# Results for crystals of space group C2/m that contain chlorine: density, band gap and lattice parameter c

This table gives the density, band gap and lattice parameter c for 6 crystals of space group C2/m that contain chlorine. The values come from calculations with r2SCAN+rVV10, done in VASP.

| crystal | density (g/cm³) | band gap (eV) | c (Å) |
|---|---|---|---|
| Hg3Bi2S2Cl8 | 5.7 | 3.37 | 9.2738 |
| Cd3Bi2S2Cl8 | 4.7 | 2.99 | 9.0727 |
| Zn3Bi2S2Cl8 | 4.5 | 3.00 | 8.9764 |
| PdCl2 | 4.3 | 0.75 | 6.4595 |
| Mg3Bi2S2Cl8 | 3.8 | 2.23 | 8.8075 |
| FeCl2 | 3.3 | 0.45 | 6.1851 |

- At the top of the range in lattice parameter c stands Hg3Bi2S2Cl8, with 9.2738 Å. At the bottom stands FeCl2, with 6.1851 Å.
- The band gap and the lattice parameter c tend to rise together. Where the band gap is larger, the lattice parameter c is mostly larger too.
- Compare Zn3Bi2S2Cl8 with Cd3Bi2S2Cl8. The band gap is larger for Zn3Bi2S2Cl8 (3.00 eV) than for Cd3Bi2S2Cl8 (2.99 eV). Still, the lattice parameter c of Zn3Bi2S2Cl8 is smaller, at 8.9764 Å against 9.0727 Å.